Calculated maximum atomic spin moment and density for crystals that contain cobalt

Listed below are 19 crystals that contain cobalt together with their maximum atomic spin moment and density, as obtained from calculations with PBE in VASP.

\begin{tabular}{lrr}
\hline
crystal & max. spin moment of an atom (μB) & density (g/cm³) \\
\hline
Co3Te4 (Fd-3m) & 0.0 & 7.75 \\
TiCo4W (F-43m) & 0.4 & 10.71 \\
Al5CoNi3Ru (Amm2) & 0.6 & 6.33 \\
Co3InN (Pm-3m) & 1.0 & 8.91 \\
CoRu (P2/m) & 1.1 & 10.84 \\
ZrCo2H4 (I4\_1/a) & 1.1 & 6.66 \\
AlCoNiPt (Pmmm) & 1.4 & 11.10 \\
YCo4Si (P-6m2) & 1.5 & 7.12 \\
Co2Ag3PdSn2 (Pm) & 1.6 & 9.67 \\
Co3Cu2 (P3m1) & 1.6 & 8.93 \\
CoNiCu2 (P2/c) & 1.7 & 8.89 \\
Co3Ni3Cu2 (P4mm) & 1.7 & 8.92 \\
Co9Rh2Ir (P-62m) & 1.8 & 10.72 \\
Co2NiPd (P-6m2) & 1.8 & 9.62 \\
Co2Rh (C2/m) & 1.9 & 10.00 \\
Fe7Co (Cmmm) & 2.5 & 8.18 \\
FeCoNiPb (F-43m) & 2.9 & 11.04 \\
Nd2CoO4 (I4/mmm) & 2.9 & 7.67 \\
FeCoPd2 (P4/mmm) & 3.1 & 10.04 \\
\hline
\end{tabular}

Within this set, the maximum atomic spin moment shows no evident dependence on the density. A similar density does not imply a similar maximum atomic spin moment. For TiCo4W and Co9Rh2Ir, the density is 10.71 g/cm³ and 10.72 g/cm³, respectively, while the maximum atomic spin moment is 0.4 μB and 1.8 μB.